Below are the volume per atom, band gap and density of states near the Fermi level for 13 crystals that contain potassium. All values were calculated with PBEsol using GPAW.

| crystal | structure | volume per atom (Å³) | band gap (eV) | DOS within 0.2 eV of the Fermi level (states/eV per atom) |
|---|---|---|---|---|
| KSnS2 | R-3m | 24.791 | 0.0 | 0.75 |
| KFe2As2 | I4/mmm | 18.895 | 0.0 | 0.83 |
| KLaHfBiO6 | F-43m | 14.879 | 0.0 | 0.22 |
| KCu4Se3 | P4/mmm | 18.847 | 0.0 | 0.39 |
| KBaFe4As4 | C2/m | 18.995 | 0.0 | 0.79 |
| K4SnP2 | R-3m | 35.618 | 0.0 | 0.83 |
| KTiSeO | Pmm2 | 23.142 | 0.0 | 0.53 |
| KNbS3 | cubic perovskite | 22.309 | 0.0 | 0.42 |
| K3CoF6 | Fm-3m | 16.622 | 0.0 | 0.75 |
| KMnFeAs2 | Cmme | 19.142 | 0.0 | 0.63 |
| KFeO2 | Fd-3m | 17.822 | 0.0 | 0.55 |
| KNaNb2Se6 | Pmm2 | 25.806 | 0.0 | 0.12 |
| K4CuP2 | R-3m | 32.338 | 0.0 | 0.55 |

No clear connection between volume per atom and density of states near the Fermi level appears among the crystals listed. Although KFe2As2 and KCu4Se3 match closely in volume per atom, at 18.895 Å³ and 18.847 Å³, their density of states near the Fermi level is clearly different, 0.83 states/eV per atom against 0.39 states/eV per atom. The volume per atom ranges from 14.879 Å³ for KLaHfBiO6 to 35.618 Å³ for K4SnP2.

With PBEsol, calculated band gaps usually come out smaller than the measured values.